**Calculated c-axis product of resistivity and mean free path, mean nearest-neighbour distance, phonon-limited resistivity at 300 K and electron–phonon coupling constant of crystals of space group I4/mmm**

The c-axis product of resistivity and mean free path, mean nearest-neighbour distance, phonon-limited resistivity at 300 K and electron–phonon coupling constant of 10 crystals of space group I4/mmm were calculated with r2SCAN in the unnamed plane-wave code, and the results are collected in the following table.

| crystal | c-axis product of resistivity and mean free path (×10⁻¹⁶ Ω m²) | mean nearest-neighbour distance (Å) | resistivity from phonons at 300 K (μΩ cm) | electron–phonon coupling λ |
|---|---|---|---|---|
| Ti2Cu | 21.375 | 2.691 | 26 | 0.295 |
| Nb3Cu2 | 15.070 | 2.679 | 21 | 0.510 |
| Ta3Nb2 | 4.968 | 2.858 | 18 | 1.166 |
| AgPd3 | 10.532 | 2.772 | 15 | 0.438 |
| PdPt3 | 5.254 | 2.775 | 14 | 0.564 |
| VNi3 | 11.354 | 2.467 | 14 | 0.188 |
| ZrNi2Si2 | 7.128 | 2.381 | 12 | 0.299 |
| TiGa3 | 15.230 | 2.659 | 12 | 0.232 |
| NbNi3 | 17.854 | 2.550 | 11 | 0.176 |
| Cu2Pd | 8.913 | 2.497 | 2 | 0.100 |

Mean nearest-neighbour distance and electron–phonon coupling constant are positively correlated in this set: crystals whose mean nearest-neighbour distance is larger mostly have a larger electron–phonon coupling constant. NbNi3 and ZrNi2Si2 run counter to this tendency. With 2.550 Å, NbNi3 has a larger mean nearest-neighbour distance than ZrNi2Si2 with 2.381 Å, but a smaller electron–phonon coupling constant: 0.176 compared with 0.299. Ta3Nb2 and ZrNi2Si2 mark the two ends of the mean nearest-neighbour distance range, at 2.858 Å and 2.381 Å respectively.